## Computed elastic constant C11, formation energy, transverse speed of sound and Young's modulus of selected crystals of three elements

The elastic constant C11, formation energy, transverse speed of sound and Young's modulus of 17 crystals of three elements were calculated with PET-OMat-S, using UPET 0.3.1, and are collected in the table.

```
crystal,C11 (GPa),formation energy (eV/atom),transverse speed of sound (km/s),Young's modulus (GPa)
Al2Cu3Ag (P3m1),154.7,-0.03,1.65,54
Al5Sb3As2 (R3m),100.0,-0.25,2.82,79
In3CoCu (P3m1),125.3,0.01,2.15,100
Nb3Mn3Al2 (R3m),216.7,-0.13,2.86,150
HfCoSi (half-Heusler),229.5,-0.58,2.49,150
Al5Ni4Pt (P4/mmm),198.1,-0.71,2.87,164
Hf3Ga3Mo2 (P6_3/mcm),243.8,-0.39,2.53,181
AlCoPt2 (R3m),300.5,-0.33,2.30,196
FeNi2Pt (R3m),334.8,-0.01,2.65,224
Ge2PbC3 (P3m1),266.7,0.86,3.56,229
CoRhMo6 (Pm-3),388.7,0.02,2.92,234
Zr4Ir7Ge6 (Im-3m),309.1,-0.76,2.70,241
Nb6CN2 (P-31m),341.8,-0.74,3.50,254
Nb2Cr2C3 (I4/mmm),432.6,-0.09,4.02,288
Sc4InN5 (R-3m),376.7,-1.51,4.93,305
Zr4HfN5 (R-3m),403.4,-1.82,3.92,331
Zr5CN4 (R-3m),410.2,-1.66,4.40,343
```

A higher elastic constant C11 generally goes with a higher Young's modulus in this set. CoRhMo6 and Nb6CN2 depart from this tendency. CoRhMo6 has the higher elastic constant C11 (388.7 GPa against 341.8 GPa), yet its Young's modulus (234 GPa) is lower than that of Nb6CN2 (254 GPa). Likewise, Nb2Cr2C3 has a higher elastic constant C11 than Zr4HfN5 (432.6 GPa and 403.4 GPa, respectively), while the Young's modulus of Nb2Cr2C3 (288 GPa) is lower than that of Zr4HfN5 (331 GPa).